### A table of lattice parameter a and Fermi velocity for crystals of space group F-43m

For 6 crystals of space group F-43m, the lattice parameter a and Fermi velocity were calculated with WC in SIESTA 5.4.2, and the table gathers the results. No calculation is behind the mean atomic mass. The formula of each crystal determines it.

\begin{tabular}{lrrr}
\hline
crystal & a (Å) & mean atomic mass (u) & mean Fermi velocity (×10⁵ m/s) \\
\hline
CuAgAuSn & 6.4967 & 121.8 & 11.244 \\
CuAgPdSn & 6.3569 & 99.1 & 10.337 \\
CuAgPtSn & 6.3699 & 121.3 & 9.925 \\
Li2InPd & 6.3587 & 58.8 & 8.908 \\
NiAg2Sn & 6.4184 & 98.3 & 7.559 \\
CoCuAgSn & 6.1946 & 87.3 & 4.322 \\
\hline
\end{tabular}

CoCuAgSn has the lowest Fermi velocity in the set, 4.322 ×10⁵ m/s, while that of CuAgAuSn is the highest, at 11.244 ×10⁵ m/s. Where the Fermi velocity is higher, the mean atomic mass is usually higher too. CuAgPdSn and CuAgPtSn do not fit the pattern. The Fermi velocity of CuAgPdSn, 10.337 ×10⁵ m/s, is higher than that of CuAgPtSn, 9.925 ×10⁵ m/s, but its mean atomic mass is lower: 99.1 u versus 121.3 u.